Crystals of two elements: formation energy, density and volume per atom

The table lists the formation energy, density and volume per atom of 8 crystals of two elements, calculated with PBEsol in Quantum ESPRESSO.

| crystal | structure | formation energy (eV/atom) | density (g/cm³) | volume per atom (Å³) |
|---|---|---|---|---|
| In2O3 | Ia-3 | −1.6878 | 7.08 | 13.028 |
| NbN | zinc blende | −0.8725 | 6.75 | 13.143 |
| PbI2 | rutile | −0.7824 | 5.69 | 44.871 |
| Cu2S | Pn-3m | −0.0172 | 4.59 | 19.206 |
| NiCu | C2/m | 0.0310 | 9.42 | 10.773 |
| Co3Rh | R-3m | 0.0838 | 10.12 | 11.471 |
| Cu2Ge | antifluorite | 0.1338 | 7.62 | 14.511 |
| AgRe2 | Fmmm | 0.4713 | 17.14 | 15.509 |

As a tendency, the formation energy was higher for crystals with a higher density. Against this tendency, the formation energy of In2O3 (−1.6878 eV/atom) was lower than that of Cu2S (−0.0172 eV/atom), even though its density was higher (7.08 g/cm³ against 4.59 g/cm³). The 3 crystals that contain copper had a mean formation energy of 0.0492 eV/atom, the others one of −0.5575 eV/atom.